Computed maximum zone-centre phonon frequency without LO shift, mean nearest-neighbour distance and formation energy for crystals of space group P3m1

We calculated the maximum zone-centre phonon frequency without LO shift, mean nearest-neighbour distance and formation energy of 16 crystals of space group P3m1 with PET-OMat-S, using UPET 0.3.1, and list them in the following table. The mean atomic mass was obtained from the formula of each crystal, not calculated.

```
crystal    max. phonon at Γ, no LO shift (cm⁻¹)  mean nearest-neighbour distance (Å)  mean atomic mass (u)  formation energy (eV/atom)
Si4Sn3C9                                1201.69                               1.8594                 36.04                      1.0233
AlIn2SbN2                                704.76                               2.1719                 67.73                     -0.2983
TiAl2W3C2                                660.20                               2.2861                 84.67                     -0.2571
Zr2NbCN2                                 593.78                               2.2596                 52.56                     -1.3462
TaNbN                                    520.89                               2.1832                 95.95                     -0.8212
Si3Ge                                    482.64                               2.3848                 39.22                      0.0237
Al5InP6                                  462.40                               2.3988                 36.30                     -0.5430
SiGe3                                    379.04                               2.4485                 61.49                      0.0230
AlIn2AsP2                                360.86                               2.5189                 65.58                     -0.3049
In3SbP2                                  299.25                               2.6417                 88.03                     -0.1401
CoNiCu                                   267.31                               2.4646                 60.39                      0.0540
MgPbTeSe                                 256.85                               2.7485                109.52                     -0.6574
TiCuAg2                                  235.69                               2.7381                 81.79                      0.0694
CoAuSn2                                  212.04                               2.6176                123.33                     -0.1232
Cd2SbCl                                  166.20                               2.8013                 95.51                     -0.3942
InNiAu2Sn                                151.74                               2.7402                137.23                     -0.0255
```

The maximum zone-centre phonon frequency without LO shift is highest for Si4Sn3C9, at 1201.69 cm⁻¹, and lowest for InNiAu2Sn, at 151.74 cm⁻¹. Across the table, a higher maximum zone-centre phonon frequency without LO shift generally occurs with a smaller mean nearest-neighbour distance. TiAl2W3C2 runs against this trend: its maximum zone-centre phonon frequency without LO shift is higher than that of TaNbN (660.20 cm⁻¹ against 520.89 cm⁻¹), yet its mean nearest-neighbour distance is larger (2.2861 Å against 2.1832 Å). The comparison of MgPbTeSe with CoAuSn2 also runs against the tendency. MgPbTeSe has a higher maximum zone-centre phonon frequency without LO shift, 256.85 cm⁻¹ compared with 212.04 cm⁻¹, while its mean nearest-neighbour distance, 2.7485 Å, is larger than that of CoAuSn2, 2.6176 Å. The mean maximum zone-centre phonon frequency without LO shift is 818.56 cm⁻¹ among the 3 crystals that contain carbon and 346.13 cm⁻¹ among the rest.

These results do not establish that every crystal listed can be made. Some exist only as computed structures.